**Table: surface energy and mean nearest-neighbour distance of films with (110) faces**

Below are the surface energy and mean nearest-neighbour distance of 15 films with (110) faces. All values come from SevenNet-0 calculations run in SevenNet.

```json
[
  {"crystal": "CrB(110)", "crystal structure": "I4_1/amd", "film": "6.1 Å", "surface energy (J/m²)": 2.925, "mean nearest-neighbour distance (Å)": 1.9451},
  {"crystal": "AlCo(110)", "crystal structure": "CsCl type", "film": "6.0 Å", "surface energy (J/m²)": 2.094, "mean nearest-neighbour distance (Å)": 2.4227},
  {"crystal": "CrSi2(110)", "crystal structure": "I4/mmm", "film": "6.5 Å", "surface energy (J/m²)": 1.773, "mean nearest-neighbour distance (Å)": 2.4500},
  {"crystal": "TiSi(110)", "crystal structure": "rock salt", "film": "7.2 Å", "surface energy (J/m²)": 1.619, "mean nearest-neighbour distance (Å)": 2.5499},
  {"crystal": "ScTaCo2(110)", "crystal structure": "P4/mmm", "film": "10.9 Å", "surface energy (J/m²)": 1.301, "mean nearest-neighbour distance (Å)": 2.5589},
  {"crystal": "ZrCdCu2(110)", "crystal structure": "Heusler", "film": "6.8 Å", "surface energy (J/m²)": 1.284, "mean nearest-neighbour distance (Å)": 2.7043},
  {"crystal": "Hf2TiN3(110)", "crystal structure": "I4/mmm", "film": "8.9 Å", "surface energy (J/m²)": 1.228, "mean nearest-neighbour distance (Å)": 2.1047},
  {"crystal": "Nb2Au3(110)", "crystal structure": "I4/mmm", "film": "8.1 Å", "surface energy (J/m²)": 1.203, "mean nearest-neighbour distance (Å)": 2.8239},
  {"crystal": "ZrSiO4(110)", "crystal structure": "I4_1/amd", "film": "9.4 Å", "surface energy (J/m²)": 1.123, "mean nearest-neighbour distance (Å)": 1.7316},
  {"crystal": "CeS(110)", "crystal structure": "rock salt", "film": "4.0 Å", "surface energy (J/m²)": 1.047, "mean nearest-neighbour distance (Å)": 2.7559},
  {"crystal": "ZnBeO2(110)", "crystal structure": "I-42d", "film": "4.6 Å", "surface energy (J/m²)": 1.035, "mean nearest-neighbour distance (Å)": 1.6572},
  {"crystal": "SrS(110)", "crystal structure": "rock salt", "film": "16.9 Å", "surface energy (J/m²)": 0.770, "mean nearest-neighbour distance (Å)": 2.9596},
  {"crystal": "Al(110)", "crystal structure": "fcc", "film": "8.5 Å", "surface energy (J/m²)": 0.705, "mean nearest-neighbour distance (Å)": 2.7734},
  {"crystal": "Li(110)", "crystal structure": "bcc", "film": "9.7 Å", "surface energy (J/m²)": 0.266, "mean nearest-neighbour distance (Å)": 2.8714},
  {"crystal": "Bi2SeO6(110)", "crystal structure": "Ccce", "film": "10.7 Å", "surface energy (J/m²)": 0.163, "mean nearest-neighbour distance (Å)": 1.9262}
]
```

At 2.925 J/m², the surface energy of CrB(110) is the highest in the set. The surface energy of Bi2SeO6(110), 0.163 J/m², is the lowest. The surface energy and the mean nearest-neighbour distance show no clear relation in this table. A close match in surface energy (1.047 J/m² for CeS(110), 1.035 J/m² for ZnBeO2(110)) does not carry over to mean nearest-neighbour distance, which is 2.7559 Å for CeS(110) and 1.6572 Å for ZnBeO2(110).